# Calculated maximum shift of a host atom and outward shift of the neighbours of point defects in crystals that contain germanium

The table that follows reports the maximum shift of a host atom and outward shift of the neighbours of 15 point defects in crystals that contain germanium, each calculated with MACE-MPA-0 in MACE.

```
crystal	crystal structure	defect	max. shift of a host atom (Å)	mean outward shift of neighbours (Å)
Si3Ge	P-4m2	Ge-on-Si antisite (next to 4 Si), cell of 32 atoms	0.03	0.034
Pd6Si2Ge	P3	Ge-on-Si antisite (site 2 of 2), cell of 27 atoms	0.06	0.041
Si2GeN4	R3m	Si-on-Ge antisite (6-fold site), cell of 28 atoms	0.07	-0.067
SiGeSn2O8	C2/m	Ge-on-Sn antisite, cell of 36 atoms	0.13	-0.112
Si2Ge3Sn3	P3m1	Sn-on-Si antisite (next to 1 Ge and 3 Sn), cell of 32 atoms	0.19	0.165
SiGeO4	P2_1/c	O vacancy (next to 1 Ge and 2 Si), cell of 35 atoms	0.19	0.081
MgGeN2	P3m1	Mg-on-Ge antisite, cell of 36 atoms	0.21	0.153
SrNi2Ge	P6_3/mmc	Ge-on-Ni antisite, cell of 32 atoms	0.22	-0.006
SiGe2	C2/m	Si vacancy, +0.5% biaxial strain in the (001) plane, cell of 35 atoms	0.37	-0.295
SiGe7	R3m	Ge vacancy (site 3 of 7), cell of 31 atoms	0.38	-0.313
GeBi2Te2Se2	–	Bi vacancy (next to 3 Se and 3 Te), sheet, cell of 27 atoms	0.55	-0.039
Ge2Sn3	R3m	Sn vacancy (site 2 of 6), cell of 29 atoms	0.62	-0.557
Si5Ge2SnC4	Cm	Si-on-C antisite (site 2 of 4), cell of 24 atoms	0.81	0.348
Si2GeSn3N8	Pm	N vacancy (site 7 of 8), cell of 27 atoms	0.86	0.863
Si4GeC3	P-43m	Si vacancy, cell of 31 atoms	1.71	-0.417
```

The outward shift of the neighbours ranges from -0.557 Å for the Sn vacancy in Ge2Sn3 up to 0.863 Å for the N vacancy in Si2GeSn3N8. No clear connection between the maximum shift of a host atom and the outward shift of the neighbours emerges from these values. The mean outward shift of the neighbours is 0.316 Å among the 3 crystals that contain nitrogen and -0.089 Å among the rest.